Maximum shift of a host atom, maximum gap near the Fermi level and outward shift of the neighbours of point defects in crystals that contain indium

Below you will find 12 point defects in crystals that contain indium, each with its maximum shift of a host atom, maximum gap near the Fermi level and outward shift of the neighbours as calculated in VASP 6.6.1 with PBE.

```
crystal      crystal structure                                               defect  max. shift of a host atom (Å)  max. gap near the Fermi level (eV)  mean outward shift of neighbours (Å)
Al2Ga3InP6                P3m1    In-on-Ga antisite (site 2 of 3), cell of 36 atoms                            0.1                                1.02                                  0.14
Sc2Al2InN5                 R3m     N-on-Sc antisite (site 1 of 2), cell of 40 atoms                            0.5                                0.66                                 -0.20
AlGaInP3                  P3m1                  Ga-on-Al antisite, cell of 24 atoms                            0.0                                0.96                                  0.01
ZnIn2O4                 spinel                         Zn vacancy, cell of 27 atoms                            0.2                                1.20                                  0.18
Sc2Al3In3N8                 Cm    In-on-Al antisite (site 3 of 3), cell of 32 atoms                            0.2                                1.52                                  0.20
Al2In3As3P2                R3m   Al-on-In antisite (next to 4 As), cell of 30 atoms                            0.2                                0.40                                 -0.15
AlInP2                    P3m1    Al-on-P antisite (next to 4 Al), cell of 32 atoms                            0.2                                0.40                                  0.16
Al3InSb4                  Pmm2    In-on-Al antisite (site 2 of 2), cell of 32 atoms                            0.1                                0.70                                  0.13
Ga4InP5                   Imm2  P vacancy (next to 2 Ga and 2 In), cell of 29 atoms                            0.5                                0.78                                 -0.22
InAlN2                   I-42d                          N vacancy, cell of 31 atoms                            0.2                                1.50                                  0.22
GaInN2                    P3m1  N vacancy (next to 1 Ga and 3 In), cell of 31 atoms                            0.2                                0.83                                 -0.04
AlInO3                P6_3/mmc                         In vacancy, cell of 29 atoms                            0.2                                2.13                                  0.23
```

- The outward shift of the neighbours and the maximum gap near the Fermi level mostly move together in this table, with a larger outward shift of the neighbours usually meaning a larger maximum gap near the Fermi level.
- An example that does not fit is the Al-on-P antisite in AlInP2, whose outward shift of the neighbours of 0.16 Å is larger than the -0.04 Å of the N vacancy in GaInN2, while its maximum gap near the Fermi level, at 0.40 eV, is smaller than the 0.83 eV of the N vacancy in GaInN2.
- Another pair that does not fit is the Al-on-In antisite in Al2In3As3P2 and the P vacancy in Ga4InP5. Although the Al-on-In antisite in Al2In3As3P2 has the larger outward shift of the neighbours, at -0.15 Å versus -0.22 Å, its maximum gap near the Fermi level is smaller: 0.40 eV against 0.78 eV for the P vacancy in Ga4InP5.
- The 5 crystals that contain phosphorus have a mean maximum gap near the Fermi level of 0.71 eV, the others one of 1.22 eV.